The following table contains 9 point defects in crystals that contain titanium. For each, the defect formation energy, maximum shift of a host atom and outward shift of the neighbours were computed with PBEsol in VASP.

```
crystal	crystal structure	defect	defect formation energy (eV)	max. shift of a host atom (Å)	mean outward shift of neighbours (Å)
Ti3NbO8	P2/m	O vacancy (site 2 of 4), cell of 23 atoms	5.349	0.3	0.3
HfTiRuN3	P3m1	Ti vacancy, cell of 23 atoms	2.306	0.2	0.1
TiTa3C4	Cmmm	Ta vacancy (site 1 of 2), cell of 31 atoms	5.266	0.1	0.0
TiAl2	Cmcm	Al vacancy (next to 6 Al and 6 Ti), cell of 35 atoms	1.752	0.0	0.0
ZrTi3O8	C222	Ti vacancy (site 2 of 2), cell of 35 atoms	15.607	0.6	0.2
ZrTiSi2	Pmc2_1	Ti vacancy, cell of 31 atoms	3.606	0.1	0.0
Ba2TiSnO6	Fm-3m	Ba vacancy, cell of 29 atoms	9.188	0.1	0.0
Ti2AlNi2Sb	R3m	Ni vacancy (next to 3 Al, 1 Sb and 4 Ti), cell of 23 atoms	2.759	0.2	0.0
TiSiC2	P3m1	C vacancy (site 3 of 6), cell of 35 atoms	2.780	0.5	0.2
```

The largest maximum shift of a host atom in the table belongs to the Ti vacancy in ZrTi3O8 (0.6 Å), the smallest to the Al vacancy in TiAl2 (0.0 Å). A larger outward shift of the neighbours mostly goes together with a larger maximum shift of a host atom in this table. Not every pair follows the trend, however. The O vacancy in Ti3NbO8 has a larger outward shift of the neighbours than the Ti vacancy in ZrTi3O8, with 0.3 Å compared with 0.2 Å, but its maximum shift of a host atom of 0.3 Å is smaller than the 0.6 Å of the Ti vacancy in ZrTi3O8.

Only neutral defects are considered, and the energies refer to exchange of atoms with the pure elements.